# Minimum direct gap and effective electron mass of crystals that contain barium from calculation

We calculated the minimum direct gap and effective electron mass of 9 crystals that contain barium using LAK as implemented in VASP, and the results are collected in the following table. Prior to these calculations, all structures were relaxed with r2SCAN. The mean atomic mass is not a calculated result but follows directly from the chemical formula.

```
crystal             mean atomic mass (u)  minimum direct gap (eV)  electron mass (mₑ)
BaSn2PbO6 (P4/mmm)                  67.8                    2.275                0.26
Ba2TiPbO6 (Amm2)                    62.6                    1.555                0.45
BaSrHf2O6 (Fm-3m)                   67.8                    4.485                0.49
BaCaHf2O6 (P4/mmm)                  63.0                    4.799                0.51
Ba3Zr2HfO9 (Cmmm)                   61.1                    4.236                0.53
BaCaZr2O6 (P4/mmm)                  45.6                    4.292                0.54
BaCaTi2O6 (P4/mmm)                  36.9                    2.661                0.65
BaSrHfTiO6 (Pmmm)                   54.7                    3.084                0.75
BaMgTe2O7 (Ama2)                    48.1                    2.991                0.99
```

Within this table, the mean atomic mass and the minimum direct gap show no clear relation to each other. The minimum direct gap is largest for BaCaHf2O6 (4.799 eV) and smallest for Ba2TiPbO6 (1.555 eV).

The present calculations say nothing about whether all of these crystals can be made, and some have so far been described only on paper.